**Band gap and mean nearest-neighbour distance of crystals that contain fluorine**

Calculations with PBE+D3, run in CP2K, supplied the band gap and mean nearest-neighbour distance of the 14 crystals that contain fluorine collected in the table below. The mean atomic mass listed in the table is not a result of the calculations. It follows directly from the chemical formula.

| crystal | band gap (eV) | mean atomic mass (u) | mean nearest-neighbour distance (Å) |
|---|---|---|---|
| AsPF10 (P-1) | 4.04 | 24.66 | 1.6787 |
| GaCuF4 (Cmmm) | 0.00 | 34.88 | 1.9776 |
| MgZnF4 (Cmmm) | 4.70 | 27.61 | 2.0303 |
| AgF2 (Pbca) | 0.00 | 48.62 | 2.1218 |
| SrCa2SnF8 (P4mm) | 3.75 | 36.54 | 2.2698 |
| AlPbS2F (P4/mmm) | 0.27 | 63.46 | 2.3435 |
| Sr3CdF8 (C2/m) | 4.83 | 43.94 | 2.4520 |
| Ca2NF (P-3m1) | 1.66 | 28.29 | 2.4531 |
| Sr3PbF8 (C2/m) | 5.10 | 51.84 | 2.5403 |
| BaSr3F8 (C2/m) | 6.62 | 46.01 | 2.5475 |
| KF (rock salt) | 6.11 | 29.05 | 2.6975 |
| BaF2 (fluorite) | 6.71 | 58.44 | 2.7006 |
| BaSrI2F2 (R-3m) | 2.47 | 86.12 | 2.9880 |
| CsF (rock salt) | 5.24 | 75.95 | 3.0608 |

At one end of the range stands CsF, whose mean nearest-neighbour distance of 3.0608 Å is the largest here. At the other end is AsPF10, with 1.6787 Å. Broadly speaking, a larger mean nearest-neighbour distance goes hand in hand with a higher mean atomic mass in this table. The comparison between KF and AgF2 breaks the pattern. The mean nearest-neighbour distance is 2.6975 Å for KF and 2.1218 Å for AgF2, but the mean atomic mass of KF, 29.05 u, is lower than the 48.62 u found for AgF2. Also at odds with the trend are BaSr3F8 and AlPbS2F. The mean nearest-neighbour distance of BaSr3F8 is larger (2.5475 Å against 2.3435 Å for AlPbS2F), and yet AlPbS2F shows a mean atomic mass of 63.46 u while that of BaSr3F8 is 46.01 u, so it is BaSr3F8 whose mean atomic mass is lower. With a mean nearest-neighbour distance of 2.6975 Å for KF and 2.7006 Å for BaF2, the two crystals are nearly matched, but their mean atomic mass is not, at 29.05 u and 58.44 u.